## Computed distance to the site's neighbours and change in volume per atom of point defects in crystals that contain iron

For 9 point defects in crystals that contain iron, the distance to the site's neighbours and change in volume per atom given here come from PET-OMat-S calculations run in UPET 0.3.1.

| crystal | crystal structure | defect | mean distance to neighbours (Å) | change in volume (%) |
|---|---|---|---|---|
| FeCo6Pt7 | P4/mmm | 7.14% Pb | 2.7798 | 2.055 |
| LuFe2 | cubic Laves | Zn-doped, cell of 24 atoms | 2.5886 | 1.416 |
| Fe7Ni | Im-3m | Au-doped, cell of 32 atoms | 2.5689 | 2.402 |
| AlFe | CsCl type | Sn-doped, cell of 32 atoms | 2.5558 | 1.781 |
| MnAlFe2 | Immm | Pt-doped, +0.75% biaxial strain in the (100) plane, cell of 32 atoms | 2.5308 | 0.739 |
| FeCo | CsCl type | 25% Pd | 2.5142 | 6.596 |
| Fe3CoB2 | Fmm2 | 16.7% Mn, +1.6% biaxial strain in the (010) plane | 2.4825 | 0.457 |
| TiFe4Si3 | P4/mmm | P-doped, cell of 32 atoms | 2.3662 | −0.097 |
| Sr2FeClO3 | P4/nmm | 16.7% N | 1.7933 | 0.003 |

The change in volume per atom of FeCo with 25% Pd, 6.596 %, is the largest change in volume per atom listed, while that of P-doped TiFe4Si3, −0.097 %, is the smallest change in volume per atom. As a rule, though not strictly, distances to the site's neighbours and changes in volume per atom rise together in this table. Zn-doped LuFe2 and FeCo with 25% Pd go against this tendency: Zn-doped LuFe2 has the larger distance to the site's neighbours (2.5886 Å against 2.5142 Å), yet its change in volume per atom is smaller (1.416 % against 6.596 %). Similar distances to the site's neighbours (2.5308 Å for Pt-doped MnAlFe2, 2.5142 Å for FeCo with 25% Pd) come here with clearly different changes in volume per atom, 0.739 % and 6.596 %. The mean change in volume per atom is 3.036 % for the 3 crystals that contain cobalt and 1.041 % for all others.